# Results for formation energy, mean nearest-neighbour distance, density and band gap of crystals of space group Fm-3m that contain antimony

The formation energy, mean nearest-neighbour distance, density and band gap of 15 crystals of space group Fm-3m that contain antimony have been calculated with PBEsol, using GPAW 26.7.0. The results are collected in the following table.

| crystal | formation energy (eV/atom) | mean nearest-neighbour distance (Å) | density (g/cm³) | band gap (eV) |
|---|---|---|---|---|
| Rb2AgSbBr6 | -1.1689 | 2.98 | 4.345 | 0.599 |
| Na2AgSbBr6 | -0.9304 | 2.95 | 3.808 | 0.552 |
| K2TaSbO6 | -2.1875 | 2.15 | 6.313 | 2.711 |
| Li2AgSbBr6 | -0.7926 | 2.94 | 3.675 | 0.536 |
| Ca6SbAsN2 | -1.1470 | 2.58 | 3.570 | 0.513 |
| Rb2TlSbCl6 | -1.3710 | 2.92 | 3.438 | 1.081 |
| Bi3Sb | 0.1227 | 3.35 | 10.721 | 0.000 |
| ScPb2SbS6 | -0.4328 | 2.64 | 5.519 | 0.000 |
| K2AgSbBr6 | -1.1252 | 2.97 | 3.920 | 0.582 |
| Rb2SbBr6 | -1.2688 | 2.92 | 4.287 | 0.000 |
| Cs2AgSbBr6 | -1.2262 | 2.99 | 4.753 | 0.625 |
| Rb2AgSbCl6 | -1.3054 | 2.84 | 3.518 | 1.066 |
| K2NbSbO6 | -2.1406 | 2.15 | 5.163 | 2.439 |
| BiSb3 | 0.1740 | 3.27 | 8.836 | 0.000 |
| Cs2AgSbCl6 | -1.3579 | 2.86 | 3.992 | 1.097 |

A steady rise of the band gap is found down the group in the series Li2AgSbBr6 0.536 eV, Na2AgSbBr6 0.552 eV, K2AgSbBr6 0.582 eV, Rb2AgSbBr6 0.599 eV, Cs2AgSbBr6 0.625 eV. A tendency is seen for the formation energy to fall as the band gap rises: a larger band gap mostly goes with a lower formation energy. One exception is given by Na2AgSbBr6, whose band gap (0.552 eV) is larger than that of Rb2SbBr6 (0.000 eV) while its formation energy (-0.9304 eV/atom) is higher than that of Rb2SbBr6 (-1.2688 eV/atom). A mean band gap of 1.911 eV is found for the 3 crystals that contain potassium, compared with 0.506 eV for the rest.